Calculated volume per atom and maximum atomic spin moment for crystals that contain zinc

Calculated here with PBE+U in VASP: volume per atom and maximum atomic spin moment of 10 crystals that contain zinc, one row per crystal. Unlike the other columns, the mean atomic mass was not obtained from the calculations. It follows from the formula.

```
crystal       structure  volume per atom (Å³)  max. spin moment of an atom (μB)  mean atomic mass (u)
ZnNi4O5            C2/m                   9.5                              1.75                  38.0
ZnNiGe2O6          C2/c                  11.5                              1.80                  36.5
Ta2VZn2O8          C2/c                  11.9                              2.66                  51.7
ZnCo7O8              Cm                  12.2                              2.65                  37.9
MnZnInO4           Imma                  12.3                              3.90                  42.7
MgZn7Co2O10        P3m1                  12.4                              2.70                  38.0
Sr2Zn5Fe2F18        P-1                  13.3                              3.78                  35.4
Rb2Zn2Co4O7    P4_2/mnm                  13.9                              2.64                  43.3
ZnFeS3O8             C2                  15.7                              3.76                  26.6
EuZn12Co          Fm-3c                  16.2                              6.74                  71.1
```

As a rule, though with exceptions, the volume per atom is larger in crystals whose maximum atomic spin moment is larger. Compared with Rb2Zn2Co4O7, MnZnInO4 has a larger maximum atomic spin moment, 3.90 μB against 2.64 μB, and nevertheless a smaller volume per atom, 12.3 Å³ against 13.9 Å³. EuZn12Co has the largest volume per atom of the set, 16.2 Å³, while the smallest volume per atom is that of ZnNi4O5, 9.5 Å³.